The following table gives calculated work function and density of states near the Fermi level for 8 films with (100) faces. The calculations used PBE+D3(BJ) and were carried out with VASP. The crystal structures were relaxed beforehand with PBEsol.

| crystal | crystal structure | film | work function (eV) | DOS within 0.2 eV of the Fermi level (states/eV per atom) |
|---|---|---|---|---|
| CuSe2(100) | Pnnm | 5.0 Å | 5.038 | 0.6 |
| Ga2BSb2As(100) | Imm2 | 5.9 Å | 4.680 | 0.2 |
| ZnAl4Cu(100) | I422 | 12.2 Å | 4.325 | 0.4 |
| InAgSe2(100) | P4/nmm | 3.9 Å | 4.302 | 0.2 |
| AuSn2Sb2(100) | Aea2 | 13.1 Å | 4.178 | 0.4 |
| SiSn(100) | Pmma | 8.5 Å, H-capped | 4.077 | 0.0 |
| Ba3Al2Si2(100) | Immm | 10.6 Å | 2.954 | 0.9 |
| BaSrSi4(100) | I-4m2 | 9.0 Å | 2.938 | 0.4 |

CuSe2(100) shows the largest work function in the set, 5.038 eV, while BaSrSi4(100) shows the smallest, 2.938 eV. These data do not suggest a clear dependence of the density of states near the Fermi level on the work function. Although their work function is almost equal, 2.954 eV for Ba3Al2Si2(100) and 2.938 eV for BaSrSi4(100), the density of states near the Fermi level differs markedly: 0.9 states/eV per atom against 0.4 states/eV per atom.